## Crystals that contain boron: Fermi velocity and density of states near the Fermi level

Using r2SCAN in VASP, the Fermi velocity and density of states near the Fermi level were calculated for 10 crystals that contain boron, and these values make up the table below. While the other values come from the calculations, the mean atomic mass is fixed by the formula of each crystal.

| crystal | structure | mean Fermi velocity (×10⁵ m/s) | DOS within 0.2 eV of the Fermi level (states/eV per atom) | mean atomic mass (u) |
|---|---|---|---|---|
| LaBC | I4mm | 2.300 | 0.401 | 53.91 |
| Nb2BC | R-3m | 5.400 | 0.371 | 52.16 |
| TiNbB2 | Amm2 | 4.664 | 0.381 | 40.60 |
| BSbN2 | R3m | 5.170 | 0.217 | 40.15 |
| BSbN2 | P-4m2 | 4.299 | 0.518 | 40.15 |
| BAs | rock salt | 13.018 | 0.366 | 42.87 |
| TaNbB2 | P4/mmm | 5.498 | 0.186 | 73.87 |
| BAs | NiAs type | 11.774 | 0.301 | 42.87 |
| FeB | Cmcm | 3.908 | 0.478 | 33.33 |
| GaBC | P-6m2 | 7.811 | 0.251 | 30.85 |

At 0.518 states/eV per atom, the density of states near the Fermi level of BSbN2 (P-4m2) is the highest in the table, whereas TaNbB2 has the lowest density of states near the Fermi level, with 0.186 states/eV per atom. Crystals with a higher density of states near the Fermi level tend to have a lower Fermi velocity, although this is a general tendency and not a strict rule. Not all crystals fit this pattern, as the case of BAs (rock salt) and BSbN2 (R3m) shows: the density of states near the Fermi level of BAs (rock salt) is higher (0.366 states/eV per atom against 0.217 states/eV per atom), while its Fermi velocity is higher (13.018 ×10⁵ m/s against 5.170 ×10⁵ m/s). A useful comparison is between Nb2BC and BAs (rock salt): their density of states near the Fermi level is very similar at 0.371 states/eV per atom and 0.366 states/eV per atom, while their Fermi velocity is clearly different at 5.400 ×10⁵ m/s and 13.018 ×10⁵ m/s.